For each of 9 carbon vacancies, the workflow calculated the gap between filled and empty levels, defect formation energy and maximum atomic spin moment with r2SCAN, using VASP. The results are collected in the following table.

| crystal | crystal structure | defect | gap between filled and empty levels (eV) | defect formation energy (eV) | max. spin moment of an atom (μB) |
|---|---|---|---|---|---|
| CaCN2 | R-3m | C vacancy, cell of 51 atoms | 1.759 | 3.38 | 0.6 |
| K2CaC2O6 | R-3m | C vacancy, cell of 32 atoms | 1.027 | 7.89 | 0.8 |
| Na2PtC2 | P-3m1 | C vacancy, cell of 29 atoms | 0.380 | 4.07 | 0.6 |
| Si4SnC5 | I-4m2 | C vacancy (site 1 of 3), cell of 49 atoms | 0.200 | 4.96 | 0.1 |
| TiSi4C5 | Cm | C vacancy (site 4 of 5), cell of 29 atoms | 0.033 | 3.14 | 0.5 |
| SiC | P6_3mc | C vacancy (site 1 of 2), cell of 71 atoms | 0.000 | 4.65 | 0.2 |
| CO2 | P4_12_12 | C vacancy, cell of 23 atoms | 0.000 | 5.19 | 0.7 |
| MnCO3 | R-3c | C vacancy, cell of 39 atoms | 0.000 | 5.22 | 4.6 |
| TiSiC2 | P3m1 | C vacancy (site 2 of 6), cell of 35 atoms | 0.000 | 1.51 | 0.3 |

In this table, maximum atomic spin moment and gap between filled and empty levels show no clear relation to each other.

All defects are treated as neutral, with energies given for atoms exchanged with the pure elements.